### Results for crystals of space group Pmm2: volume per atom and band gap

The table below lists the volume per atom and band gap of 17 crystals of space group Pmm2, calculated with PBEsol in ABINIT. The mean atomic mass follows from the chemical formula, so it does not depend on the calculations.

| crystal | mean atomic mass (u) | volume per atom (Å³) | band gap (eV) |
|---|---|---|---|
| TaW2MoC4 | 86.6 | 10.50 | 0.00 |
| Ca2TiSnO6 | 34.3 | 12.57 | 2.77 |
| BaSrZrTiO6 | 46.0 | 13.24 | 2.34 |
| BaSrZr2O6 | 50.3 | 14.38 | 3.26 |
| Ti3WSi4 | 55.0 | 14.53 | 0.00 |
| SnGeSiC | 57.9 | 17.82 | 0.00 |
| GaAlP2 | 39.7 | 20.35 | 1.44 |
| AlGaAsP | 50.7 | 21.53 | 1.13 |
| Al2AsP | 40.0 | 21.67 | 1.26 |
| LuZrHf2 | 155.8 | 22.91 | 0.00 |
| Si2GeSn | 61.9 | 23.90 | 0.00 |
| GaInAsP | 72.6 | 23.96 | 0.25 |
| PbSnS2 | 97.5 | 24.89 | 0.00 |
| GaIn3As3P | 83.7 | 26.09 | 0.00 |
| CuAuIBr | 116.8 | 27.31 | 0.00 |
| SnPbSe2 | 121.0 | 27.48 | 0.00 |
| ZnPbSeS | 95.9 | 27.63 | 0.35 |

Of all entries, ZnPbSeS shows the largest volume per atom and TaW2MoC4 the smallest, with values of 27.63 Å³ and 10.50 Å³. The table shows a tendency for the mean atomic mass to be higher in crystals whose volume per atom is larger. The comparison of Al2AsP with TaW2MoC4 departs from the trend: the volume per atom is 21.67 Å³ for Al2AsP and 10.50 Å³ for TaW2MoC4, but the mean atomic mass is 40.0 u and 86.6 u, so Al2AsP has the lower value. A mean volume per atom of 13.40 Å³ is found for the 3 crystals that contain oxygen, compared with 22.18 Å³ for the rest.